We report the density, effective hole mass and mean nearest-neighbour distance of 6 crystals of space group C2 that contain nitrogen. All values were computed with PBEsol in Quantum ESPRESSO.

```
crystal	density (g/cm³)	hole mass (mₑ)	mean nearest-neighbour distance (Å)
Al4N3F3	3.5	1.845	1.875
YAl2Ga2InN6	5.3	1.203	1.977
Ga3In2N5	6.6	0.200	1.990
Al2In5N7	6.2	0.212	2.006
YScAl2N4	4.7	0.410	2.088
Y2Sc2GaInN6	6.0	0.615	2.197
```

Crystals with a larger effective hole mass tend to have a lower density. The trend is not strict. Compare YAl2Ga2InN6 with YScAl2N4. The effective hole mass is larger for YAl2Ga2InN6 (1.203 mₑ against 0.410 mₑ). The density is higher for YAl2Ga2InN6 (5.3 g/cm³ against 4.7 g/cm³). For the 3 crystals that contain gallium, the density averages 6.0 g/cm³. For the others, it averages 4.8 g/cm³. Among these crystals, the density is highest for Ga3In2N5 (6.6 g/cm³). It is lowest for Al4N3F3 (3.5 g/cm³).